The table below lists 12 films with (11-20) faces that contain sulfur with their electron affinity, ionisation energy and minimum direct gap, all calculated with HSE06@PBE in GPAW. All geometries come from an earlier relaxation with r2SCAN.

```
crystal,crystal structure,film,electron affinity (eV),ionisation energy (eV),minimum direct gap (eV)
BaNa2S2(11-20),P-3m1,6.8 Å,1.971,4.906,3.03
CsLuS2(11-20),R-3m,7.9 Å,1.487,4.924,3.44
Pb3Se2S(11-20),P-3m1,8.5 Å,3.273,5.021,1.86
CdPbSeS(11-20),R3m,8.1 Å,3.089,5.276,2.48
NaYS2(11-20),R-3m,9.8 Å,2.348,5.386,3.04
PbS(11-20),P6_3mc,6.2 Å,3.709,5.479,1.77
KInS2(11-20),R-3m,3.9 Å,2.405,5.980,3.75
Zn2TeS(11-20),R3m,6.1 Å,3.409,6.098,2.78
MgCdS2(11-20),R-3m,3.8 Å,3.790,6.284,2.49
MgS2(11-20),R-3m,3.9 Å,3.554,6.330,2.99
Cd2SeS(11-20),P3m1,6.3 Å,3.855,6.542,2.69
MgHg2S3(11-20),P3m1,4.1 Å,3.801,6.554,2.75
```

The extremes of the ionisation energy are MgHg2S3(11-20) at 6.554 eV and BaNa2S2(11-20) at 4.906 eV. There is a tendency for the ionisation energy to be higher where the electron affinity is larger. Pb3Se2S(11-20) and NaYS2(11-20) go against this: the electron affinity of Pb3Se2S(11-20) is larger (3.273 eV against 2.348 eV), yet its ionisation energy is lower (5.021 eV against 5.386 eV). Averaged over the 3 entries that contain magnesium, the ionisation energy is 6.389 eV. The remaining crystals average 5.512 eV.